Crystals of space group C2: band gaps

For 8 crystals of space group C2 I calculated band gaps with PBE. The runs were done in SIESTA, and the results are in the table. Before these calculations, all crystal structures were relaxed with PBEsol. The average atomic mass column is taken from the chemical formula, not computed.

| crystal | band gap (eV) | mean atomic mass (u) |
|---|---|---|
| TiNbSi2Ge2 | 0.00 | 57.03 |
| ZrRuSi2Ge2 | 0.00 | 65.62 |
| TiNbN2 | 0.00 | 42.20 |
| ZrPdSi2Ge2 | 0.00 | 66.51 |
| ScInSi2O7 | 3.65 | 29.81 |
| ScGaSi2O7 | 4.17 | 25.71 |
| ScAlSi2O7 | 4.67 | 21.83 |
| Si3Ge3N8 | 3.04 | 29.59 |

Band gap and mean atomic mass run against each other here: a larger band gap mostly comes with a lower mean atomic mass. ScInSi2O7 goes against this: its band gap is larger than that of Si3Ge3N8 (3.65 eV against 3.04 eV), yet its mean atomic mass is higher (29.81 u against 29.59 u). For ScAlSi2O7 4.67 eV, ScGaSi2O7 4.17 eV, ScInSi2O7 3.65 eV, where one element moves down its group, each step gives a smaller value of band gap.